## Table of density, minimum direct gap and volume per atom for crystals that contain phosphorus

Using CP2K 2026.2, I obtained the density, minimum direct gap and volume per atom of 14 crystals that contain phosphorus at the rev-vdW-DF2 level. These calculated values are listed in the table.

| crystal | density (g/cm³) | minimum direct gap (eV) | volume per atom (Å³) |
|---|---|---|---|
| Al3SbAsP (Imm2) | 3.5 | 1.17 | 24.611 |
| GaIn2P3 (Imm2) | 4.4 | 0.52 | 24.430 |
| Pd3P2S8 (P-3m1) | 3.6 | 1.42 | 22.740 |
| Ga2AsP (Pmn2_1) | 4.6 | 0.62 | 22.234 |
| Ga2AsP (P-4m2) | 4.6 | 0.66 | 22.153 |
| Al5InP6 (P3m1) | 2.8 | 1.64 | 21.691 |
| AlGa2P3 (P3m1) | 3.4 | 1.65 | 20.844 |
| GaAlP2 (P-4m2) | 3.2 | 1.76 | 20.813 |
| AlP (wurtzite) | 2.3 | 2.42 | 20.795 |
| AlBP2 (R3m) | 2.6 | 1.52 | 16.142 |
| LiZnP (half-Heusler) | 3.6 | 1.39 | 15.791 |
| VIn2PO8 (Amm2) | 4.6 | 2.68 | 13.116 |
| P3N5 (Imm2) | 3.6 | 3.09 | 9.434 |
| B2PN (R3m) | 3.1 | 1.54 | 8.877 |

The volume per atom ranges from 8.877 Å³ for B2PN to 24.611 Å³ for Al3SbAsP. As a rule, though not without exception, a crystal with a larger volume per atom has a smaller minimum direct gap here.

I find a departure from this tendency in Al5InP6 and LiZnP. The volume per atom is 21.691 Å³ for Al5InP6 and 15.791 Å³ for LiZnP, so it is larger for Al5InP6, yet the minimum direct gap of Al5InP6, 1.64 eV, is larger than the 1.39 eV of LiZnP. The comparison of AlP with B2PN runs against the tendency too: the volume per atom is larger for AlP (20.795 Å³) than for B2PN (8.877 Å³), but the minimum direct gap of AlP (2.42 eV) is larger than the 1.54 eV I calculate for B2PN. The 3 crystals that contain arsenic have a mean volume per atom of 22.999 Å³, compared with 17.698 Å³ for the remaining ones.